## Calculated values of volume per atom, elastic constant C12, formation energy and minimum optical phonon frequency for crystals that contain phosphorus

In the table that follows, 11 crystals that contain phosphorus are listed together with their volume per atom, elastic constant C12, formation energy and minimum optical phonon frequency. These values were not measured but calculated, with MACE-MPA-0 in MACE.

```
crystal    structure  volume per atom (Å³)  C12 (GPa)  formation energy (eV/atom)  min. optical phonon at Γ (cm⁻¹)
In5AsP3N         R3m                  24.9         50                       -0.08                            34.56
Ni6Sn2P        P-62m                  13.4        145                       -0.27                            89.31
AlGa3SbP3       P3m1                  23.1         45                       -0.32                            50.65
GaRh5P        P4/mmm                  14.2        190                       -0.41                            80.70
AlGa4P5          I-4                  20.9         55                       -0.47                           104.28
VMoP2          P-6m2                  13.8        128                       -0.49                            80.90
VMnP2          P-3m1                  12.7         94                       -0.66                           228.09
LuCoCuP2       I-4m2                  13.8         91                       -0.77                            99.13
HfMoP2         P-3m1                  15.7        116                       -0.83                           131.57
Sc2InP3        P-6m2                  19.9         51                       -0.85                            81.14
LaCoPS        P4/nmm                  18.3         40                       -1.13                            84.62
```

The highest elastic constant C12 in the table was that of GaRh5P, 190 GPa, and the lowest was that of LaCoPS, 40 GPa. In most cases, a crystal with a higher elastic constant C12 than another had a smaller volume per atom.

One exception was GaRh5P: its elastic constant C12 was higher than that of VMnP2 (190 GPa against 94 GPa), yet its volume per atom, 14.2 Å³, was larger than the 12.7 Å³ of VMnP2. With an elastic constant C12 of 50 GPa for In5AsP3N and 51 GPa for Sc2InP3, the two were almost equal in this respect, yet their volume per atom differed clearly, at 24.9 Å³ against 19.9 Å³.